Lattice parameter a and effective electron mass of crystals of space group Pm

Lattice parameter a and effective electron mass, calculated with r2SCAN+D3(BJ) in GPAW, for 10 crystals of space group Pm. Values are below.

| crystal | a (Å) | electron mass (mₑ) |
|---|---|---|
| GaIn3Te4 | 7.353 | 0.1 |
| GaIn3TeSe3 | 6.955 | 0.1 |
| GaIn3Se4 | 6.844 | 0.1 |
| Al8Te3Se3S2 | 6.616 | 0.6 |
| GaIn3S4 | 6.576 | 0.2 |
| Hf2Se3S | 6.115 | 0.5 |
| ZrPtSe2S2 | 5.933 | 0.4 |
| W4TeSe3S4 | 5.629 | 0.4 |
| Be4IBr6Cl | 5.587 | 0.5 |
| Mo2SeS3 | 5.545 | 0.7 |

Split the table. The 4 crystals that contain indium have a mean effective electron mass of 0.1 mₑ. The remaining ones have 0.5 mₑ. Trend: larger effective electron mass, smaller lattice parameter a. It holds for most rows, not all. Compare Al8Te3Se3S2 and W4TeSe3S4. Al8Te3Se3S2 has the larger effective electron mass, 0.6 mₑ against 0.4 mₑ. But its lattice parameter a is larger, 6.616 Å against 5.629 Å.